Here we turn to 11 crystals that contain oxygen. Their formation energy, band gap and density, as listed in the table, come from calculations with revPBE performed in VASP. As for the mean atomic mass, it follows from the formula alone and is not a product of the calculations.

| crystal | mean atomic mass (u) | formation energy (eV/atom) | band gap (eV) | density (g/cm³) |
|---|---|---|---|---|
| CaLaTi2O6 (Fm-3m) | 37.07 | -3.000 | 0.00 | 5.0 |
| Sr2HfPbO6 (Fm-3m) | 65.69 | -2.338 | 2.13 | 7.2 |
| GeSnO4 (C2) | 42.56 | -1.355 | 2.44 | 3.5 |
| KLaHf2O6 (Amm2) | 63.10 | -3.146 | 3.57 | 7.3 |
| Sr2ZrHfO6 (Fm-3m) | 54.09 | -3.163 | 3.50 | 6.1 |
| CaLaTa2O6 (Fm-3m) | 63.69 | -2.587 | 0.00 | 7.8 |
| Sr2HfGeO6 (Fm-3m) | 52.24 | -2.652 | 4.02 | 6.7 |
| Sr3LiSbO6 (R-3c) | 44.32 | -2.255 | 3.08 | 4.9 |
| SnSiO4 (P2_1/c) | 35.13 | -1.871 | 1.75 | 5.7 |
| HfO2 (fluorite) | 70.16 | -3.287 | 3.84 | 10.6 |
| Sr3LiTaO6 (R-3c) | 49.70 | -2.692 | 3.89 | 5.5 |

The density ranges from 3.5 g/cm³ for GeSnO4 to 10.6 g/cm³ for HfO2. Broadly speaking, mean atomic mass and density move together: the crystals whose mean atomic mass is higher mostly show a higher density.

Counter to this trend, the mean atomic mass of Sr3LiSbO6 (44.32 u) is higher than that of SnSiO4 (35.13 u), and yet the density of Sr3LiSbO6 (4.9 g/cm³) is lower than that of SnSiO4 (5.7 g/cm³). In Sr3LiSbO6 each atom occupies more space than in SnSiO4, at 14.92 Å³ compared with 10.29 Å³. That alone explains why Sr3LiSbO6 is the less dense crystal, even with its heavier atoms, since density is mean atomic mass divided by volume per atom. It should be kept in mind that calculations like these cannot tell whether all of the crystals can be made. Several exist only on paper.